Below are the minimum optical phonon frequency, density and formation energy of 13 crystals that contain aluminium. These were computed, not measured. We used MACE-MPA-0 as run in MACE.

| crystal | structure | min. optical phonon at Γ (cm⁻¹) | density (g/cm³) | formation energy (eV/atom) |
|---|---|---|---|---|
| Ti7Al4Ru3 | P4mm | 48.4 | 5.7 | -0.4967 |
| Li2ZrAlBO6 | R3m | -213.6 | 2.8 | -2.6030 |
| Y2AlRuO6 | P4/mmm | -127.1 | 5.9 | -2.5724 |
| Al2GaBN4 | Cm | -135.1 | 4.0 | -0.8089 |
| TiNbAlO6 | P4_2nm | -70.3 | 4.6 | -2.9843 |
| AlMo | Cmmm | 93.0 | 6.7 | -0.1244 |
| Ta2AlCN2 | Pm | 66.7 | 10.6 | -0.4584 |
| SrNbAl2O6 | R32 | -281.4 | 5.2 | -2.7854 |
| Y3AlGaN5 | Cm | 100.7 | 5.6 | -1.1482 |
| Al2Co2CuPt | P-4m2 | -46.5 | 7.6 | 0.0038 |
| Al6Cu2Ru | I4/mmm | 100.1 | 4.4 | -0.2499 |
| Li4AlAgPt2 | R-3m | 55.0 | 8.3 | -0.4648 |
| AlC | P6_3/mmc | 129.3 | 2.9 | 0.4119 |

A higher minimum optical phonon frequency generally went with a higher formation energy. This was a tendency, not a strict rule. An exception appeared with Y3AlGaN5. Its minimum optical phonon frequency of 100.7 cm⁻¹ exceeded the -46.5 cm⁻¹ of Al2Co2CuPt. Its formation energy of -1.1482 eV/atom was nonetheless lower than that of Al2Co2CuPt, which was 0.0038 eV/atom. The highest minimum optical phonon frequency belonged to AlC. It came to 129.3 cm⁻¹. The lowest belonged to SrNbAl2O6, at -281.4 cm⁻¹.

Negative values in the phonon table were imaginary frequencies. They showed that the structure was not stable in this form.